### Calculated volumes per atom of crystals of two elements

To get a feel for how such data can be read, we start from a table of 14 crystals of two elements. Their volumes per atom were calculated with MACE-MPA-0 in MACE. The values of mean atomic mass are not outcomes of the calculations but follow from the formula of each crystal.

| crystal | structure | volume per atom (Å³) | mean atomic mass (u) |
|---|---|---|---|
| Sc2O3 | P-42_1c | 14.704 | 28 |
| TiCo3 | Cu3Au type | 11.670 | 56 |
| NiCu | Pmma | 11.425 | 61 |
| Rh5B4 | P6_3/mmc | 10.918 | 62 |
| Zn13Fe | C2/m | 14.515 | 65 |
| Mo5Si3 | I4/mcm | 14.263 | 71 |
| CdAs | Pbca | 25.071 | 94 |
| TaNi2 | I4/mmm | 13.384 | 99 |
| WMo5 | C2/m | 15.730 | 111 |
| Zr3Hg | Pm-3n | 21.319 | 119 |
| SnTe2 | CdI2 type | 31.288 | 125 |
| TaNb | Cmmm | 18.319 | 137 |
| Pt3Ru | P4/mmm | 15.162 | 172 |
| PtBi2 | P31m | 27.190 | 204 |

There is a clear trend between the mean atomic mass and the volume per atom. On the whole, the crystals with a higher mean atomic mass also show a larger volume per atom. An exception can be found in Pt3Ru and CdAs. With 172 u, Pt3Ru has a higher mean atomic mass than CdAs with 94 u, yet its volume per atom (15.162 Å³) is smaller than the volume per atom of CdAs (25.071 Å³). Reading down the column, we find that the volume per atom is largest for SnTe2, at 31.288 Å³, and smallest for Rh5B4, at 10.918 Å³.